This table contains surface energy, work function and density of states near the Fermi level of 7 films with (010) faces. The values come from LDA calculations run in VASP.

```
crystal,crystal structure,film,surface energy (J/m²),work function (eV),DOS within 0.2 eV of the Fermi level (states/eV per atom)
FeCoNi(010),Imm2,8.7 Å,3.05,5.101,1.42
TaNbW2O8(010),Cmmm,10.4 Å,1.68,5.058,0.48
PdPtSi2(010),Pmc2_1,11.9 Å,2.37,5.007,0.50
Ni2SiGe(010),P2_1/m,8.4 Å,2.04,5.006,0.39
TiSiGe(010),Fdd2,4.3 Å,1.87,4.389,0.75
AlCu(010),C2/m,8.0 Å,1.50,4.859,0.33
Si4GeC(010),Imm2,3.6 Å,1.14,4.853,0.37
```

- Density of states near the Fermi level and surface energy tend to move together here. Crystals with a higher density of states near the Fermi level mostly show a higher surface energy.
- Compared with Ni2SiGe(010), TaNbW2O8(010) has a higher density of states near the Fermi level (0.48 states/eV per atom against 0.39 states/eV per atom) but a lower surface energy (1.68 J/m² against 2.04 J/m²), contrary to the tendency.
- FeCoNi(010) has the highest surface energy, at 3.05 J/m². Si4GeC(010) has the lowest, at 1.14 J/m².